## Table of density, lattice parameter a and minimum direct gap for crystals of space group P4/nmm that contain fluorine

The table lists the density, lattice parameter a and minimum direct gap of 8 crystals of space group P4/nmm that contain fluorine, calculated with LDA in SIESTA 5.4.2.

```
crystal  density (g/cm³)  a (Å)  minimum direct gap (eV)
BaSrF4             5.016  4.117                     6.82
SrClF              4.257  4.037                     5.94
BaClF              4.895  4.298                     5.55
CaClF              3.291  3.796                     5.53
SrBrF              5.083  4.144                     5.24
SnPbF4             7.444  4.298                     3.31
PbClF              7.500  4.049                     3.22
BaZnAsF            6.144  4.166                     0.31
```

The highest density in the table belongs to PbClF, at 7.500 g/cm³, and the lowest to CaClF, at 3.291 g/cm³. The minimum direct gap tends to fall as the density rises across the table. BaSrF4 has a higher density than CaClF, 5.016 g/cm³ against 3.291 g/cm³. Its minimum direct gap is nevertheless larger, 6.82 eV against 5.53 eV. The density grows steadily along CaClF 3.291 g/cm³, SrClF 4.257 g/cm³, BaClF 4.895 g/cm³, where one element moves down its group.